We calculated the volume per atom and Poisson's ratio of 10 crystals of space group P-3m1 that contain iridium with MACE-MPA-0, using MACE. The values are collected below.

```
crystal   volume per atom (Å³)  Poisson's ratio
Ir2RuSi6                 15.57            0.463
AlIr2Si2                 15.10            0.343
In3Ir2                   20.03            0.325
CuIr                     13.46            0.324
NiCu3Ir2                 12.89            0.322
TiAl3Ir2                 14.99            0.318
Al3RhIr2                 13.61            0.305
Al3CoIr2                 13.15            0.302
Al3Rh2Ir                 13.57            0.293
Al3Co2Ir                 12.42            0.278
```

The highest Poisson's ratio in the table belongs to Ir2RuSi6 (0.463), the lowest to Al3Co2Ir (0.278). Crystals with a higher Poisson's ratio mostly have a larger volume per atom as well. NiCu3Ir2 and Al3Rh2Ir break the pattern. NiCu3Ir2 has the higher Poisson's ratio, 0.322 to 0.293, but its volume per atom is smaller, 12.89 Å³ to 13.57 Å³. In3Ir2 and CuIr are almost equal in Poisson's ratio, 0.325 and 0.324, while the volume per atom is 20.03 Å³ for In3Ir2 and 13.46 Å³ for CuIr.